### Electron affinity and band gap of films that contain arsenic, calculated values

We report the electron affinity and band gap of 11 films that contain arsenic. Each value was calculated with r2SCAN, as implemented in GPAW.

```
crystal	crystal structure	film	electron affinity (eV)	band gap (eV)
AlInAsP(100)	Pmn2_1	4.1 Å	3.6	2.204
AlGa2As3(100)	Imm2	4.0 Å	3.6	2.071
Al5AsP4(100)	Imm2	7.8 Å	4.2	1.753
AlIn2AsP2(010)	Cm	10.3 Å	4.1	1.378
In3SbAsP(010)	Cm	8.9 Å	3.8	1.279
AlIn2SbAs2(11-20)	P3m1	8.6 Å	3.9	1.241
Ga3AlAs4(11-20)	P3m1	6.0 Å	4.4	1.194
GaAlAs2(11-20)	R3m	10.1 Å	4.3	1.132
InAs(10-10)	wurtzite	14.9 Å	4.4	0.711
Al2BAsP2(100)	I-4m2	7.3 Å	4.7	0.408
Al2SbAs(11-20)	R3m	6.3 Å	4.9	0.400
```

Separating the 5 crystals that contain indium from the rest gives a mean electron affinity of 4.0 eV for this group and 4.4 eV for the remainder. A larger band gap is, in most cases, accompanied by a smaller electron affinity. The trend does not hold for Al5AsP4(100) and In3SbAsP(010). Although the band gap of Al5AsP4(100) is larger (1.753 eV compared with 1.279 eV), its electron affinity is larger, at 4.2 eV against 3.8 eV.